For 21 crystals of three elements, the table lists elastic constant C12, volume per atom and density of states near the Fermi level. These are calculated values, obtained with PBE in VASP.

| crystal | structure | C12 (GPa) | volume per atom (Å³) | DOS within 0.2 eV of the Fermi level (states/eV per atom) |
|---|---|---|---|---|
| GaIn3Br3 | Pm-3m | 6 | 31.4 | 0.29 |
| Na2InTl | F-43m | 19 | 27.1 | 0.32 |
| LiInSe | P4/mmm | 13 | 25.9 | 0.36 |
| ZnPtSn2 | P-3m1 | 68 | 21.8 | 0.41 |
| GaAuSi | half-Heusler | 76 | 18.9 | 0.36 |
| ZrNbF6 | Fm-3m | 20 | 18.3 | 1.08 |
| TaNbSi2 | P4/mmm | 182 | 17.0 | 0.65 |
| Li2MnSn | Heusler | 36 | 16.6 | 0.51 |
| Pd8PI | P-4 | 105 | 16.6 | 0.47 |
| TaWMo2 | Heusler | 162 | 16.4 | 0.45 |
| ZrIrP2 | P4/nmm | 195 | 16.1 | 0.44 |
| Al2AgPd | Heusler | 118 | 15.4 | 0.21 |
| LiZn2Au | Heusler | 80 | 15.1 | 0.26 |
| Al3NiAg2 | P4/mmm | 95 | 15.1 | 0.29 |
| AlRu2W | Heusler | 252 | 14.3 | 1.02 |
| InNi4Sb | P-6m2 | 166 | 14.1 | 0.68 |
| TaCu2Ru | P4/mmm | 201 | 14.0 | 0.65 |
| HgRu3C | Pm-3m | 130 | 13.8 | 1.27 |
| Ni2HgSi | P4/mmm | 130 | 13.6 | 0.35 |
| SrNbO3 | cubic perovskite | 88 | 13.4 | 0.25 |
| Ta2NbC3 | I4/mmm | 253 | 11.2 | 0.29 |

The elastic constant C12 ranges from 6 GPa for GaIn3Br3 up to 253 GPa for Ta2NbC3. Broadly, the higher the elastic constant C12, the smaller the volume per atom, though the rule is not strict.

The trend breaks down for ZrIrP2 and SrNbO3. Although ZrIrP2 has the higher elastic constant C12 of the two (195 GPa and 88 GPa), its volume per atom is larger than that of SrNbO3 (16.1 Å³ and 13.4 Å³). TaNbSi2 is another exception: its elastic constant C12 is higher than that of LiZn2Au (182 GPa against 80 GPa), yet its volume per atom is larger (17.0 Å³ against 15.1 Å³). The mean elastic constant C12 is 200 GPa for the 4 crystals that contain tantalum and 94 GPa for all the others.